## Status of the substitution energy and gap between filled and empty levels calculations for carbon-doped crystals

Below are the substitution energy and gap between filled and empty levels for 8 carbon-doped crystals. I obtained every value from PBE calculations run in CP2K.

```
crystal   crystal structure                     defect  substitution energy (eV)  gap between filled and empty levels (eV)
Si3Ge3N8                 R3  C-doped, cell of 28 atoms                      2.41                                      1.11
Si5Ge                 P-3m1  C-doped, cell of 36 atoms                      1.13                                      0.56
Si7Ge3                 Imm2  C-doped, cell of 30 atoms                      1.27                                      0.53
Ca2HN                 P-3m1  C-doped, cell of 36 atoms                      4.20                                      0.36
Sn3N4                  P31c  C-doped, cell of 28 atoms                      2.58                                      0.17
YSc2N3                 C2/m  C-doped, cell of 24 atoms                      3.65                                      0.00
Sc3InN4              P4/mmm  C-doped, cell of 32 atoms                      3.89                                      0.00
BN                 wurtzite  C-doped, cell of 36 atoms                      4.16                                      0.00
```

- For the 3 entries that contain germanium, I get a mean gap between filled and empty levels of 0.73 eV. The other crystals give a mean of 0.11 eV.
- Broadly, a crystal with a larger gap between filled and empty levels has a lower substitution energy in these results.
- The trend fails for C-doped Ca2HN and C-doped YSc2N3. C-doped Ca2HN leads in gap between filled and empty levels, 0.36 eV to 0.00 eV, and yet its substitution energy of 4.20 eV is higher than the 3.65 eV of C-doped YSc2N3.

For the defects, which are neutral, I give energies for atoms exchanged with the pure elements.